The table below lists the distance to the site's neighbours and substitution energy of 12 sulfur-doped crystals, calculated with PET-OMat-S in UPET.

| crystal | crystal structure | defect | mean distance to neighbours (Å) | substitution energy (eV) |
|---|---|---|---|---|
| GaP | zinc blende | S-doped, cell of 32 atoms | 2.478 | -0.109 |
| Si3Ge3As2P4 | – | S-doped, sheet, cell of 36 atoms | 2.346 | -0.230 |
| Na3BrO | Pm-3m | S-doped, cell of 40 atoms | 3.094 | 1.445 |
| YSc5N6 | P2/m | S-doped, cell of 24 atoms | 2.455 | 0.696 |
| MoAsBr | – | S-doped, sheet, cell of 36 atoms | 2.375 | -1.058 |
| Ge3N4 | P31c | S-doped, cell of 28 atoms | 2.245 | 2.078 |
| Sc2Nb2BC | Cm | S-doped, cell of 24 atoms | 2.455 | -1.142 |
| GeSe | – | S-doped, sheet, cell of 36 atoms | 2.476 | -0.038 |
| Al5Sb2As2P | Cm | S-doped, cell of 30 atoms | 2.502 | -0.189 |
| Si6GeC5 | Cm | S-doped, cell of 36 atoms | 2.165 | 1.255 |
| BP | zinc blende | S-doped, cell of 54 atoms | 1.999 | 1.117 |
| SiGe | wurtzite | S-doped, cell of 36 atoms | 2.477 | 1.119 |

With a substitution energy of 2.078 eV, S-doped Ge3N4 stands at the top of the set. S-doped Sc2Nb2BC stands at the bottom, with -1.142 eV. The data do not indicate a systematic dependence of the substitution energy on the distance to the site's neighbours. Averaged over the 3 crystals that contain arsenic, the substitution energy is -0.492 eV. The remaining crystals average 0.713 eV. All defects are taken as neutral. Their energies are given for atoms exchanged with the pure elements.